Here we look at 10 crystals of space group R32 that contain aluminium. For each one, the table gives the formation energy and volume per atom, calculated with r2SCAN using the unnamed plane-wave code.

```
crystal    formation energy (eV/atom)  volume per atom (Å³)
TaAl5                          -0.211                 15.95
TiAl2BiO6                      -2.547                 10.08
LaAl2RuO6                      -2.617                 10.47
Al2W3Mo3                       -0.173                 15.23
YScAl2O6                       -3.537                  9.77
LaTiAl2O6                      -3.221                 10.20
HfAl2PbO6                      -2.776                 10.43
LaScAl2O6                      -3.491                 10.27
Ta3Al2W3                       -0.138                 16.30
TiAl5                          -0.215                 15.95
```

Of all the crystals in the table, Ta3Al2W3 has the largest volume per atom, at 16.30 Å³, and YScAl2O6 has the smallest volume per atom, at 9.77 Å³. In this table, a larger volume per atom mostly comes with a higher formation energy. We should read this as a tendency, since not every pair of crystals follows it. HfAl2PbO6 does not follow this pattern. Its volume per atom of 10.43 Å³ is larger than the 10.08 Å³ of TiAl2BiO6, yet its formation energy, -2.776 eV/atom, is lower than that of TiAl2BiO6 (-2.547 eV/atom).